Films with (010) faces that contain arsenic compared by minimum direct gap, electron affinity, surface energy and ionisation energy

We calculated the minimum direct gap, electron affinity, surface energy and ionisation energy of 11 films with (010) faces that contain arsenic with PBE. The calculations used GPAW. The table gives the results.

| crystal | crystal structure | film | minimum direct gap (eV) | electron affinity (eV) | surface energy (J/m²) | ionisation energy (eV) |
|---|---|---|---|---|---|---|
| Na4VSbAs4(010) | I222 | 7.0 Å | 0.4 | 3.5 | 0.356 | 3.8 |
| GaIn4As5(010) | Imm2 | 10.8 Å | 0.6 | 4.3 | 0.469 | 4.9 |
| AlIn2As3(010) | Cc | 19.2 Å | 0.7 | 4.3 | 0.571 | 5.0 |
| GaCuAsCl(010) | Cc | 11.8 Å | 0.9 | 3.9 | 0.179 | 4.8 |
| CuAsS(010) | Pnma | 5.7 Å | 0.9 | 4.0 | 0.376 | 4.9 |
| SbAsTe2S(010) | C2/m | 4.0 Å | 1.4 | 3.5 | 0.168 | 4.9 |
| GaIn2Sb2As(010) | Cm | 4.5 Å | 1.5 | 3.8 | 0.326 | 4.9 |
| In3SbAsP(010) | Cm | 4.4 Å | 1.6 | 3.6 | 0.349 | 5.1 |
| GaInAs2(010) | Cm | 4.2 Å | 1.7 | 3.7 | 0.384 | 5.2 |
| AlGaIn2As4(010) | Cm | 4.2 Å | 1.8 | 3.6 | 0.419 | 5.3 |
| Al4As3P(010) | Cm | 4.0 Å | 2.2 | 3.7 | 0.594 | 5.7 |

The largest minimum direct gap in the table belongs to Al4As3P(010) (2.2 eV). The smallest minimum direct gap belongs to Na4VSbAs4(010) (0.4 eV). A trend links the two properties. When the ionisation energy is higher, the minimum direct gap is usually larger as well. An exception is GaIn4As5(010). Its ionisation energy of 4.9 eV is higher than the 4.8 eV of GaCuAsCl(010). Its minimum direct gap of 0.6 eV is smaller than the 0.9 eV of GaCuAsCl(010).